The table below holds the density of states near the Fermi level and substitution energy of 7 point defects in crystals that contain selenium. All values were calculated with r2SCAN+D3(BJ) in VASP.

```
crystal     crystal structure                      defect  DOS within 0.4 eV of the Fermi level (states/eV per atom)  substitution energy (eV)
PtSe2               CdI2 type  Te-doped, cell of 27 atoms                                                       0.21                      1.82
ZrHfTe2Se2               P3m1  As-doped, cell of 24 atoms                                                       0.19                      1.74
TiSe2                    R-3m  Ta-doped, cell of 36 atoms                                                       0.34                      1.06
Hf2TiTaSe8               C2/m  Te-doped, cell of 36 atoms                                                       0.35                      0.84
NbW2Se2S4                  Cm   I-doped, cell of 27 atoms                                                       0.22                      1.13
Bi3Se4                   R-3m  Sn-doped, cell of 28 atoms                                                       0.32                     −0.58
Hf3WSe8                  Pmm2   S-doped, cell of 24 atoms                                                       0.32                     −0.50
```

A higher density of states near the Fermi level mostly goes with a lower substitution energy. An exception is Te-doped Hf2TiTaSe8: its density of states near the Fermi level is higher than that of Sn-doped Bi3Se4 (0.35 states/eV per atom against 0.32 states/eV per atom), yet its substitution energy is higher (0.84 eV against −0.58 eV). The density of states near the Fermi level ranges from 0.19 states/eV per atom for As-doped ZrHfTe2Se2 to 0.35 states/eV per atom for Te-doped Hf2TiTaSe8.

All defects are taken as neutral, with energies for atoms exchanged with the pure elements.